For this table I ran VASP with optB86b-vdW on 9 films with (11-20) faces and took their work function and density of states near the Fermi level from the output. The crystal structures I started from were relaxed with PBE.

| crystal | crystal structure | film | work function (eV) | DOS within 0.2 eV of the Fermi level (states/eV per atom) |
|---|---|---|---|---|
| CaSiGe(11-20) | R3m | 11.8 Å | 3.285 | 0.218 |
| TiNbCN(11-20) | R3m | 9.3 Å | 3.801 | 0.381 |
| VB2(11-20) | P6/mmm | 9.0 Å | 5.363 | 0.451 |
| CoNiAs2(11-20) | P-3m1 | 3.6 Å | 4.945 | 0.490 |
| Si2GeC(11-20) | P3m1 | 5.3 Å | 5.249 | 0.532 |
| MoP(11-20) | WC type | 6.5 Å | 4.761 | 0.788 |
| CuPt(11-20) | R-3m | 8.2 Å | 5.150 | 0.854 |
| TiTaSi2(11-20) | R-3m | 5.4 Å | 4.620 | 0.960 |
| CoCu(11-20) | WC type | 5.0 Å | 4.638 | 1.218 |

The work function ranges from 3.285 eV for CaSiGe(11-20) up to 5.363 eV for VB2(11-20). I looked for a trend between work function and density of states near the Fermi level, but the values look scattered.